For 13 crystals of three elements, the Fermi velocity, density of states near the Fermi level and formation energy were calculated with SCAN using VASP 6.6.1, and the values are given below.

```
crystal  structure  mean Fermi velocity (×10⁵ m/s)  DOS within 0.2 eV of the Fermi level (states/eV per atom)  formation energy (eV/atom)
Sc2SeS        R-3m                           4.209                                                       0.49                       -1.97
Ni2SbAs      P-6m2                           6.583                                                       0.44                       -0.29
TiMoSi2      P-6m2                           4.303                                                       0.42                       -0.34
Ti2AlC         R3m                           4.369                                                       0.33                       -0.80
LiAl2Ir    Heusler                           8.269                                                       0.36                       -0.91
AgRhRu2       P3m1                           3.788                                                       1.00                        0.16
TaWC2       P4/mmm                           8.723                                                       0.38                       -0.12
Co2AgSn      F-43m                           2.884                                                       1.03                        0.34
TiVSi2        Pmmm                           4.320                                                       0.60                       -0.41
TiWC2        P-4m2                           5.236                                                       0.39                        0.02
LiCo2Ge    Heusler                           5.649                                                       0.37                       -0.19
TaCo2Cu     P4/mmm                           4.404                                                       0.17                       -0.06
TaCrN2        Imm2                           2.797                                                       0.51                       -0.91
```

A tendency is seen for the density of states near the Fermi level to fall as the Fermi velocity rises: a higher Fermi velocity mostly goes with a lower density of states near the Fermi level. Against the trend, a higher Fermi velocity is found for Ni2SbAs than for Ti2AlC (6.583 ×10⁵ m/s and 4.369 ×10⁵ m/s), whereas the density of states near the Fermi level of Ni2SbAs is higher: 0.44 states/eV per atom, compared with 0.33 states/eV per atom. TaWC2 and TaCo2Cu also depart from the tendency. Although a higher Fermi velocity is obtained for TaWC2 (8.723 ×10⁵ m/s, compared with 4.404 ×10⁵ m/s for TaCo2Cu), its density of states near the Fermi level of 0.38 states/eV per atom is higher than the 0.17 states/eV per atom found for TaCo2Cu. The lowest Fermi velocity was calculated for TaCrN2 and the highest for TaWC2, with values of 2.797 ×10⁵ m/s and 8.723 ×10⁵ m/s respectively. For TiVSi2 and TaCo2Cu, the Fermi velocities of 4.320 ×10⁵ m/s and 4.404 ×10⁵ m/s are close, whereas the densities of states near the Fermi level, 0.60 states/eV per atom and 0.17 states/eV per atom, are not.